This table gives the band gap and mean nearest-neighbour distance of 7 films that contain phosphorus. Every value was computed with WC using GPAW.

| crystal | crystal structure | film | band gap (eV) | mean nearest-neighbour distance (Å) |
|---|---|---|---|---|
| Ga2AsP(11-20) | R3m | 4.0 Å | 1.756 | 2.3441 |
| Ga3AsP2(11-20) | P3m1 | 3.9 Å | 1.718 | 2.3323 |
| Al3GaAs3P(010) | Cm | 10.0 Å | 0.744 | 2.3988 |
| GaP(110) | zinc blende | 5.8 Å | 0.363 | 2.3574 |
| SrPbP(001) | – | 9 Å, Pb at the surface | 0.000 | 2.6871 |
| SrSiP(001) | – | 9 Å, Si at the surface | 0.000 | 2.4000 |
| SrSnP(001) | – | 9 Å, Sn at the surface | 0.000 | 2.6229 |

Across the table, mean nearest-neighbour distance mostly falls as band gap increases, so a larger band gap tends to mean a smaller mean nearest-neighbour distance. Ga2AsP(11-20) and Ga3AsP2(11-20) run against this tendency: Ga2AsP(11-20) has the larger band gap of the two (1.756 eV against 1.718 eV), yet its mean nearest-neighbour distance is larger (2.3441 Å against 2.3323 Å). SrPbP(001) has the largest mean nearest-neighbour distance in the table, at 2.6871 Å, and Ga3AsP2(11-20) the smallest, at 2.3323 Å.